For 12 single layers that contain chlorine, the band gap and in-plane Young's modulus were calculated with PBEsol using GPAW 26.7.0, and the results are given below.

| crystal | band gap (eV) | in-plane Young's modulus (N/m) |
|---|---|---|
| FeCl3 | 0.294 | 22.9 |
| NiBrCl | 0.721 | 50.5 |
| MgCl2 | 6.048 | 38.3 |
| BiClO | 2.673 | 90.7 |
| YTeCl | 1.584 | 34.7 |
| InBiPCl | 0.000 | 38.4 |
| MnCl2 | 1.496 | 32.9 |
| SbTeCl | 1.579 | 32.0 |
| YCl3 | 5.047 | 10.2 |
| CuCl | 1.373 | 21.3 |
| ZnCdCl4 | 4.135 | 32.8 |
| SnCl2 | 2.208 | 15.8 |

The largest band gap belongs to MgCl2, at 6.048 eV, while InBiPCl has the smallest, at 0.000 eV. Comparing the in-plane Young's modulus with the band gap across the table reveals no clear pattern. With an in-plane Young's modulus of 32.9 N/m, MnCl2 is very close to ZnCdCl4 (32.8 N/m), but its band gap of 1.496 eV differs clearly from the 4.135 eV of ZnCdCl4.